**Computed maximum atomic spin moment and band gap of crystals of space group R3**

The table lists the maximum atomic spin moment and band gap of 12 crystals of space group R3, which we calculate with r2SCAN in GPAW.

| crystal | max. spin moment of an atom (μB) | band gap (eV) |
|---|---|---|
| LaFeBi2O6 | 4.053 | 2.00 |
| BaTiFe2O6 | 3.929 | 1.60 |
| AlFe2BiO6 | 3.946 | 1.37 |
| TiCo2SnO6 | 2.617 | 1.14 |
| YTiAl2O6 | 0.731 | 0.79 |
| Cr4Se3S3 | 2.768 | 0.46 |
| TiV2RuO6 | 1.824 | 0.20 |
| CdCuSiGeO6 | 0.647 | 0.00 |
| LaSc2TiO6 | 0.707 | 0.00 |
| Sc2TiInO6 | 0.707 | 0.00 |
| FeRuBi2O6 | 3.906 | 0.00 |
| ZnCuSn2O6 | 0.680 | 0.00 |

The mean band gap reaches 1.24 eV among the 4 crystals that contain iron and 0.32 eV among the rest. Crystals with a larger band gap mostly have a larger maximum atomic spin moment as well. An exception is YTiAl2O6, whose band gap of 0.79 eV is larger than that of FeRuBi2O6 (0.00 eV), while its maximum atomic spin moment, 0.731 μB, is smaller than that of FeRuBi2O6, 3.906 μB.